The table lists 12 silicon vacancies in crystals that contain tin together with their outward shift of the neighbours and maximum shift of a host atom, calculated with MACE-MPA-0 in MACE.

| crystal | crystal structure | defect | mean outward shift of neighbours (Å) | max. shift of a host atom (Å) |
|---|---|---|---|---|
| Si3Sn2 | R3m | Si vacancy (site 1 of 6), cell of 29 atoms | -0.5 | 2.22 |
| Si4Ge5Sn | Imm2 | Si vacancy (site 1 of 2), cell of 29 atoms | -0.5 | 2.11 |
| Si8Ge3Sn | Cm | Si vacancy (site 5 of 8), cell of 23 atoms | -0.6 | 2.09 |
| Si3GeSnC3 | P3m1 | Si vacancy (next to 3 C), cell of 31 atoms | 0.1 | 2.07 |
| Si4GeSn3 | P2 | Si vacancy (site 2 of 3), cell of 31 atoms | -0.3 | 0.73 |
| SiGe3Sn2 | P3m1 | Si vacancy (next to 4 Sn), cell of 35 atoms | -0.4 | 0.58 |
| Si6Ge5Sn | Cm | Si vacancy (site 3 of 6), cell of 23 atoms | -0.3 | 0.51 |
| Si7Sn | P-43m | Si vacancy (next to 4 Si), cell of 31 atoms | -0.3 | 0.47 |
| Si11Sn | R3 | Si vacancy (site 6 of 7), cell of 47 atoms | -0.3 | 0.44 |
| Si3Ge5Sn2 | C2 | Si vacancy (site 2 of 2), cell of 29 atoms | -0.3 | 0.39 |
| Si5Ge6Sn | Pmm2 | Si vacancy (site 3 of 3), cell of 23 atoms | -0.2 | 0.36 |
| Si4SnC5 | I-4 | Si vacancy, cell of 29 atoms | 0.2 | 0.24 |

The outward shift of the neighbours and the maximum shift of a host atom tend to move in opposite directions across the table. An exception is the Si vacancy in Si3GeSnC3 compared with the Si vacancy in Si7Sn. Although the Si vacancy in Si3GeSnC3 has the larger outward shift of the neighbours, 0.1 Å against -0.3 Å, its maximum shift of a host atom of 2.07 Å is larger than the 0.47 Å of the Si vacancy in Si7Sn. Of all crystals listed, the Si vacancy in Si3Sn2 has the largest maximum shift of a host atom (2.22 Å) and the Si vacancy in Si4SnC5 the smallest (0.24 Å).